# Outward shift of the neighbours and maximum shift of a host atom for point defects in crystals that contain molybdenum

I ran MACE-MPA-0 calculations in MACE for 8 point defects in crystals that contain molybdenum, and the table gives the resulting outward shift of the neighbours and maximum shift of a host atom.

```
crystal	crystal structure	defect	mean outward shift of neighbours (Å)	max. shift of a host atom (Å)
WMoS4	–	W-on-Mo antisite, sheet, cell of 36 atoms	-0.002	0.02
W2MoSi6	Fmmm	W vacancy, cell of 26 atoms	-0.009	0.03
WMoO6	P4mm	Mo-on-W antisite, cell of 32 atoms	-0.007	0.03
WMoSi2Ge2	Amm2	Ge-on-Si antisite (next to 3 Ge, 3 Mo, 2 Si and 2 W), cell of 36 atoms	0.024	0.03
Ru6WMo	P-6m2	W-on-Ru antisite (site 2 of 2), cell of 24 atoms	0.017	0.07
NiMoSi	half-Heusler	Si vacancy, cell of 23 atoms	0.045	0.08
Mo4Se7S	–	Se vacancy (site 1 of 3), sheet, cell of 35 atoms	0.093	0.10
IrMoO5	Amm2	O vacancy (next to 1 Ir and 2 Mo), cell of 27 atoms	-0.106	0.33
```

Of the crystals listed, the Se vacancy in Mo4Se7S has the largest outward shift of the neighbours, at 0.093 Å, while the O vacancy in IrMoO5 has the smallest, at -0.106 Å. Within this table, knowing the outward shift of the neighbours of a crystal tells one little about its maximum shift of a host atom.